We calculated the change in volume per atom, distance to the site's neighbours and maximum atomic spin moment for 6 point defects in crystals that contain selenium, using PBE in the unnamed plane-wave code, and collected the results in the table that follows.

| crystal | crystal structure | defect | change in volume (%) | mean distance to neighbours (Å) | max. spin moment of an atom (μB) |
|---|---|---|---|---|---|
| MgSeO4 | Cmcm | Nb-doped, cell of 36 atoms | 1.53 | 1.8505 | 0.2 |
| Ge2Se3S | C2 | 4.17% As | -0.59 | 2.4718 | 0.3 |
| NbAu3Se3S | R3m | Mo-doped, cell of 32 atoms | 0.13 | 2.4399 | 0.5 |
| CrAgSe2 | R3m | Co-doped, +1% biaxial strain in the (0001) plane, cell of 28 atoms | -1.52 | 2.5371 | 2.9 |
| FeCuSeO | P3m1 | 11.1% Cl | -0.12 | 2.5330 | 3.3 |
| MnZn4Se5 | R3m | 6.67% Br | -0.28 | 2.7308 | 4.1 |

If you run down the column, MnZn4Se5 with 6.67% Br has the largest distance to the site's neighbours at 2.7308 Å, and Nb-doped MgSeO4 has the smallest at 1.8505 Å. The maximum atomic spin moment and the distance to the site's neighbours go the same way on the whole, in that the larger the one, the larger the other, as a rule rather than without fail. The tendency does not hold for every pair. Mo-doped NbAu3Se3S has the larger maximum atomic spin moment (0.5 μB against 0.3 μB for Ge2Se3S with 4.17% As), yet its distance to the site's neighbours of 2.4399 Å is smaller than that of Ge2Se3S with 4.17% As, at 2.4718 Å.